Results for crystals that contain gold: density and formation energy

This table holds density and formation energy of 13 crystals that contain gold, all worked out by calculation in SIESTA with PBEsol.

| crystal | structure | density (g/cm³) | formation energy (eV/atom) |
|---|---|---|---|
| InAgAu | half-Heusler | 10.65 | 0.01 |
| LiAlAuPb | F-43m | 9.03 | 0.00 |
| InAu2PdSb | P3m1 | 11.44 | -0.01 |
| In8NiAu | C222 | 8.41 | -0.06 |
| Au12Sn3Sb | Pmm2 | 15.70 | -0.06 |
| CuAuSn2 | P-3m1 | 10.04 | -0.06 |
| MnZn2Au | P4/mmm | 11.40 | -0.10 |
| Cu3Au4PdSn4 | C2/m | 11.93 | -0.14 |
| LiCuAu | Imma | 9.43 | -0.18 |
| NiAuSn2 | P3m1 | 10.48 | -0.19 |
| AuPdSn2 | P-3m1 | 10.57 | -0.32 |
| Mn3Au3O8 | R32 | 8.52 | -0.78 |
| InAuO2 | P6_3/mmc | 9.61 | -1.00 |

Au12Sn3Sb has the highest density in the table, at 15.70 g/cm³, and In8NiAu the lowest, at 8.41 g/cm³. No clear pattern links the density to the formation energy among these crystals. Mean density: 11.74 g/cm³ for the 5 crystals that contain tin, 9.81 g/cm³ for the rest.